This log entry collects the effective electron masses of 16 crystals of four elements, calculated at the LDA level in SIESTA. Before these calculations, all crystal structures had been relaxed with r2SCAN+D3(BJ). Unlike the other columns, the mean atomic mass was not obtained from the calculations. It follows from the formula.

\begin{tabular}{lrr}
\hline
crystal & electron mass (mₑ) & mean atomic mass (u) \\
\hline
Ga3In3Te2Se4 (Cm) & 0.08 & 93.73 \\
Ga4In4Se7S (P3m1) & 0.10 & 82.69 \\
Al2B4PN5 (P3m1) & 0.19 & 16.52 \\
CuSbP2Se6 (C2) & 0.20 & 72.11 \\
AgBiP2Se6 (R-3) & 0.21 & 85.26 \\
Ga6Te4SeS (Cm) & 0.27 & 86.65 \\
ZnCdBr2Cl2 (Cm) & 0.29 & 68.08 \\
PtSn2Se2S4 (C2/m) & 0.32 & 79.85 \\
ZnCdH4O4 (P2/m) & 0.32 & 24.58 \\
AlB3AsN3 (Pmm2) & 0.56 & 22.04 \\
ScH4NF4 (I4/mcm) & 0.59 & 13.90 \\
ZrHfTiS6 (R3) & 0.61 & 56.66 \\
WMoSe2S2 (Cm) & 0.65 & 83.64 \\
Zr4HfPtS12 (C2/m) & 0.70 & 62.40 \\
Mo4Te6SeS (Pm) & 0.82 & 105.04 \\
Hg3Bi2S2Cl8 (C2/m) & 1.42 & 91.16 \\
\hline
\end{tabular}

Knowing the mean atomic mass of a crystal here says little about its effective electron mass.